We used SevenNet with SevenNet-l3i5 to calculate the volume per atom, maximum zone-centre phonon frequency without LO shift and minimum optical phonon frequency of 15 crystals that contain lead. The table shows the values.

| crystal | structure | volume per atom (Å³) | max. phonon at Γ, no LO shift (cm⁻¹) | min. optical phonon at Γ (cm⁻¹) |
|---|---|---|---|---|
| ZrAl2PbO6 | R32 | 10.709 | 739.84 | -227.9 |
| Cu2PbO2 | I4_1/amd | 15.682 | 591.20 | -176.6 |
| TaPb2BiO6 | Pmm2 | 17.548 | 800.61 | -132.8 |
| TaFePb4O8 | Cmmm | 14.949 | 776.40 | -125.8 |
| Si5Pb3 | C222 | 22.538 | 346.78 | -69.7 |
| BaZrSnPbO6 | Pmm2 | 14.902 | 725.05 | -60.8 |
| ZrNbPb2O6 | P4mm | 14.646 | 633.42 | -59.2 |
| ZrSnPb2O6 | Pm | 14.808 | 659.64 | -53.0 |
| Si5SnPbC5 | Pm | 14.753 | 933.78 | -33.7 |
| TiRuPb2O6 | I4/m | 12.577 | 759.26 | -28.7 |
| SnPbTeSe | R3m | 31.343 | 122.90 | 35.0 |
| Cd4PbSe5 | C2/m | 24.869 | 152.00 | 35.8 |
| SrZrHfPbO6 | Pm | 14.739 | 716.61 | 51.7 |
| SiGePb2O8 | I-4 | 11.573 | 806.92 | 64.2 |
| NiCu2Pb | Heusler | 14.966 | 135.82 | 74.8 |

The highest minimum optical phonon frequency in the table is that of NiCu2Pb, 74.8 cm⁻¹. The lowest is that of ZrAl2PbO6, -227.9 cm⁻¹. In this set, the maximum zone-centre phonon frequency without LO shift does not follow the minimum optical phonon frequency in any clear way. Averaged over the 10 crystals that contain oxygen, the minimum optical phonon frequency is -74.9 cm⁻¹. The other crystals average 8.4 cm⁻¹. A negative entry in the phonon table marks an imaginary frequency. The corresponding structure is therefore not stable in the form shown.